## Calculated lattice parameter a and minimum direct gap of crystals of space group P-3m1 that contain nitrogen

The table below lists the lattice parameter a and minimum direct gap of 7 crystals of space group P-3m1 that contain nitrogen, calculated with LDA in Quantum ESPRESSO. The column with the mean atomic mass is derived from the formula and not from any calculation.

```
crystal   a (Å)  mean atomic mass (u)  minimum direct gap (eV)
MgBe2N2  2.9091                 14.07                      5.5
AlIn2N3  3.1176                 49.77                      1.4
Al2GaN3  2.8823                 27.62                      4.0
Ga5InN6  3.0083                 45.62                      0.6
Al5InN6  2.9093                 27.81                      3.5
Y2InN3   3.3771                 55.78                      0.8
Sc2GaN3  3.0989                 33.61                      1.9
```

The lattice parameter a ranges from 2.8823 Å for Al2GaN3 to 3.3771 Å for Y2InN3. The mean atomic mass and the lattice parameter a tend to rise together: where the mean atomic mass is higher, the lattice parameter a is mostly larger too. The trend does not hold for Al2GaN3 and MgBe2N2. Although the mean atomic mass of Al2GaN3 is higher, at 27.62 u compared with 14.07 u, its lattice parameter a is smaller: 2.8823 Å against 2.9091 Å.